### Crystals of space group I-4m2 compared by density, minimum direct gap and elastic constant C11

The table lists the density, minimum direct gap and elastic constant C11 of 12 crystals of space group I-4m2, calculated with LDA in VASP.

<table>
<tr><th>crystal</th><th>density (g/cm³)</th><th>minimum direct gap (eV)</th><th>C11 (GPa)</th></tr>
<tr><td>ScTaSi2O8</td><td>5.6</td><td>4.009</td><td>454.3</td></tr>
<tr><td>ZrHfGe2O8</td><td>6.6</td><td>4.089</td><td>398.6</td></tr>
<tr><td>Hf2SiSnO8</td><td>7.5</td><td>3.578</td><td>359.6</td></tr>
<tr><td>HfGeO4</td><td>7.3</td><td>3.606</td><td>356.0</td></tr>
<tr><td>SiGe9</td><td>5.2</td><td>0.324</td><td>154.0</td></tr>
<tr><td>Al2InP3</td><td>3.4</td><td>1.658</td><td>148.5</td></tr>
<tr><td>Al3As2P</td><td>3.3</td><td>1.697</td><td>146.1</td></tr>
<tr><td>Al5SbAs2P2</td><td>3.4</td><td>1.012</td><td>138.4</td></tr>
<tr><td>Al2InAs3</td><td>4.5</td><td>1.043</td><td>126.0</td></tr>
<tr><td>Zn3Te2Se</td><td>5.8</td><td>1.046</td><td>103.6</td></tr>
<tr><td>Al2InSb3</td><td>4.9</td><td>0.835</td><td>94.3</td></tr>
<tr><td>Cd3Te2Se</td><td>6.0</td><td>0.443</td><td>75.8</td></tr>
</table>

The elastic constant C11 is highest for ScTaSi2O8, at 454.3 GPa, and lowest for Cd3Te2Se, at 75.8 GPa. Where the minimum direct gap is larger, the elastic constant C11 tends to be higher too. Zn3Te2Se goes against this: its minimum direct gap is larger than that of SiGe9 (1.046 eV against 0.324 eV), yet its elastic constant C11 is lower (103.6 GPa against 154.0 GPa). The 4 crystals that contain oxygen average 392.1 GPa in elastic constant C11, the others 123.3 GPa. Volumes from LDA are usually slightly too small, which makes densities slightly too high.